Calculated mean nearest-neighbour distance, band gap, electron affinity and surface energy of films with (010) faces

The table lists the mean nearest-neighbour distance, band gap, electron affinity and surface energy of 10 films with (010) faces. All values come from calculations with r2SCAN+D3(BJ)-ATM in the unnamed plane-wave code.

```json
[
  {"crystal": "LaTaO4(010)", "crystal structure": "P2/c", "film": "5.7 Å", "mean nearest-neighbour distance (Å)": 1.9616, "band gap (eV)": 4.9, "electron affinity (eV)": 2.2, "surface energy (J/m²)": 0.79},
  {"crystal": "Na5LiC6(010)", "crystal structure": "Imm2", "film": "12.1 Å", "mean nearest-neighbour distance (Å)": 1.8704, "band gap (eV)": 3.7, "electron affinity (eV)": 1.2, "surface energy (J/m²)": 0.54},
  {"crystal": "TaNbO5(010)", "crystal structure": "P2_1/m", "film": "9.6 Å", "mean nearest-neighbour distance (Å)": 1.8706, "band gap (eV)": 2.5, "electron affinity (eV)": 3.9, "surface energy (J/m²)": 0.99},
  {"crystal": "Ga2O3(010)", "crystal structure": "Pbcn", "film": "7.5 Å", "mean nearest-neighbour distance (Å)": 1.8951, "band gap (eV)": 1.6, "electron affinity (eV)": 5.3, "surface energy (J/m²)": 1.90},
  {"crystal": "AlGaIn4As6(010)", "crystal structure": "Cm", "film": "18.9 Å", "mean nearest-neighbour distance (Å)": 2.5137, "band gap (eV)": 0.9, "electron affinity (eV)": 4.1, "surface energy (J/m²)": 0.72},
  {"crystal": "ScIn2Cu3O6(010)", "crystal structure": "C2/m", "film": "14.8 Å", "mean nearest-neighbour distance (Å)": 1.8948, "band gap (eV)": 0.8, "electron affinity (eV)": 3.4, "surface energy (J/m²)": 1.21},
  {"crystal": "In2O3(010)", "crystal structure": "Pbcn", "film": "11.0 Å", "mean nearest-neighbour distance (Å)": 2.1091, "band gap (eV)": 0.8, "electron affinity (eV)": 5.8, "surface energy (J/m²)": 1.73},
  {"crystal": "Cu2GeS3(010)", "crystal structure": "Cc", "film": "17.0 Å", "mean nearest-neighbour distance (Å)": 2.2295, "band gap (eV)": 0.7, "electron affinity (eV)": 4.4, "surface energy (J/m²)": 0.63},
  {"crystal": "La5As4P(010)", "crystal structure": "Immm", "film": "6.1 Å", "mean nearest-neighbour distance (Å)": 2.9590, "band gap (eV)": 0.3, "electron affinity (eV)": 3.4, "surface energy (J/m²)": 0.74},
  {"crystal": "Y2ScInN4(010)", "crystal structure": "C2/m", "film": "5.0 Å", "mean nearest-neighbour distance (Å)": 2.1878, "band gap (eV)": 0.3, "electron affinity (eV)": 3.0, "surface energy (J/m²)": 2.68}
]
```

The table places La5As4P(010) at the top in mean nearest-neighbour distance with 2.9590 Å and Na5LiC6(010) at the bottom with 1.8704 Å. A larger mean nearest-neighbour distance generally goes along with a smaller band gap in this table, although the trend is not strict.

LaTaO4(010) runs against this trend. Its mean nearest-neighbour distance is larger than that of TaNbO5(010) (1.9616 Å against 1.8706 Å), yet its band gap is larger (4.9 eV against 2.5 eV). A similar mean nearest-neighbour distance does not mean a similar band gap: Na5LiC6(010) has 1.8704 Å and 3.7 eV, Ga2O3(010) has 1.8951 Å and 1.6 eV.